Density, formation energy and band gap of crystals of space group P1

The table below lists the density, formation energy and band gap of 17 crystals of space group P1, all calculated with PBEsol in VASP.

| crystal | density (g/cm³) | formation energy (eV/atom) | band gap (eV) |
|---|---|---|---|
| MgZn5Hg2Te4S4 | 5.68 | -0.4840 | 0.00 |
| Zn2SnPbSb2As2 | 6.16 | 0.0181 | 0.00 |
| Ag2Au3Pt5 | 18.68 | 0.0385 | 0.00 |
| SiGe10Pb | 6.29 | 0.1635 | 0.00 |
| In4Cu4TeSe3S4 | 5.45 | -0.3920 | 0.00 |
| In2CdSnAs3P | 5.43 | -0.1290 | 0.00 |
| Ga4SbAs2P | 5.17 | -0.2559 | 0.28 |
| MgHgSi2S5O | 4.38 | -0.8245 | 0.74 |
| Al10Sb5As4P | 3.92 | -0.2563 | 0.95 |
| MgAg2SiS4 | 3.90 | -0.6469 | 1.26 |
| Ga6AsP3N2 | 5.00 | -0.3630 | 1.43 |
| AlGaIn2S6 | 3.63 | -0.6983 | 1.45 |
| GeSnSeS3 | 3.85 | -0.3088 | 1.74 |
| La8Se3S5O4 | 5.76 | -2.6828 | 2.09 |
| YAlGaN3 | 4.95 | -1.2317 | 2.30 |
| Al3InP2O10 | 4.20 | -2.5513 | 3.61 |
| LuYSiGeO7 | 5.43 | -3.0013 | 4.30 |

On average, the band gap is 2.69 eV for the 4 crystals that contain oxygen, and 0.72 eV for the others. A larger band gap mostly comes with a lower formation energy in this table, though not in every case.

Counterexample: GeSnSeS3, band gap 1.74 eV, formation energy -0.3088 eV/atom, against MgHgSi2S5O, band gap 0.74 eV, formation energy -0.8245 eV/atom. The band gap is larger for GeSnSeS3, the formation energy higher. Likewise, the band gap of Al10Sb5As4P (0.95 eV) is larger than that of MgZn5Hg2Te4S4 (0.00 eV), yet the formation energy of Al10Sb5As4P is higher, at -0.2563 eV/atom against -0.4840 eV/atom.